### Sheets that contain sulfur: band gap and ionisation energy

GPAW 26.7.0 calculations with SCAN give the band gap and ionisation energy listed here for 9 sheets that contain sulfur. The structures used here are PBE+D3(BJ) relaxations.

| crystal | form | band gap (eV) | ionisation energy (eV) |
|---|---|---|---|
| WS2 | parallel, S over S | 1.812 | 5.761 |
| ZrHfS4 | single layer | 1.428 | 6.713 |
| MoS2 | single layer | 1.863 | 6.177 |
| PtS2 | 3 layers | 0.779 | 5.616 |
| Cu2WS4 | single layer | 1.770 | 5.891 |
| HfTiS4 | 2 layers | 0.577 | 6.333 |
| SiS2 | single layer | 3.679 | 6.784 |
| ZrS2 | parallel, S over Zr | 1.278 | 6.737 |
| SnS2 | 3 layers | 1.603 | 6.977 |

SnS2 has the highest ionisation energy in the table, 6.977 eV, and PtS2 the lowest, 5.616 eV. Here the ionisation energy says little about the band gap. SiS2 and ZrS2 have nearly the same ionisation energy, 6.784 eV and 6.737 eV, but their band gap differs clearly: 3.679 eV against 1.278 eV.